# Calculated band gaps of crystals with the cubic perovskite structure

The table lists the band gaps of 6 crystals with the cubic perovskite structure, calculated with vdW-DF-cx in VASP. All structures used here had previously been relaxed with PBEsol. Unlike the other columns, the mean atomic mass is fixed by the formula and was not calculated.

```
crystal  mean atomic mass (u)  band gap (eV)
SrHfO3                   62.8          3.775
RbBiO3                   68.5          0.000
MgAuF3                   55.7          0.000
CaHfO3                   53.3          3.716
HfPbO3                   86.7          2.449
MgCuF3                   29.0          0.000
```

Within this set, the band gap and the mean atomic mass vary largely independently of each other. Splitting the table, the 3 crystals that contain hafnium give a mean band gap of 3.313 eV, while the others give 0.000 eV.